# Crystals of two elements: mean nearest-neighbour distance and density of states near the Fermi level

For 14 crystals of two elements, the table reports the mean nearest-neighbour distance and density of states near the Fermi level, computed at the optB88-vdW level in CP2K. The column of mean atomic mass is computed from composition, not from the calculations.

| crystal | mean nearest-neighbour distance (Å) | mean atomic mass (u) | DOS within 0.2 eV of the Fermi level (states/eV per atom) |
|---|---|---|---|
| Hf2Pd (I4/mmm) | 2.89 | 154 | 0.640 |
| TaB2 (P6/mmm) | 2.00 | 68 | 0.354 |
| Al2Cu (I4/mcm) | 2.55 | 39 | 0.355 |
| TiB (rock salt) | 2.27 | 29 | 0.616 |
| W2C (Pnnm) | 2.12 | 127 | 0.522 |
| IrO2 (rutile) | 1.97 | 75 | 0.505 |
| Nb2Mo3 (I4/mmm) | 2.78 | 95 | 0.546 |
| Nb4Te3 (R-3m) | 2.82 | 108 | 1.053 |
| SiC (Imm2) | 1.84 | 20 | 0.197 |
| RuMo (P-3m1) | 2.70 | 99 | 0.943 |
| Ta3Nb2 (I4/mmm) | 2.87 | 146 | 1.441 |
| W3Mo4 (R-3m) | 2.71 | 134 | 0.798 |
| TcN (NiAs type) | 2.16 | 56 | 0.651 |
| NbN (WC type) | 2.25 | 53 | 0.119 |

Across the table, the mean nearest-neighbour distance mostly rises with the density of states near the Fermi level, though not in every case. One case that departs from this is IrO2, whose density of states near the Fermi level of 0.505 states/eV per atom exceeds the 0.119 states/eV per atom of NbN, while its mean nearest-neighbour distance of 1.97 Å is smaller than the 2.25 Å of NbN. Although their density of states near the Fermi level is almost equal, 0.354 states/eV per atom for TaB2 and 0.355 states/eV per atom for Al2Cu, the mean nearest-neighbour distance differs markedly: 2.00 Å against 2.55 Å.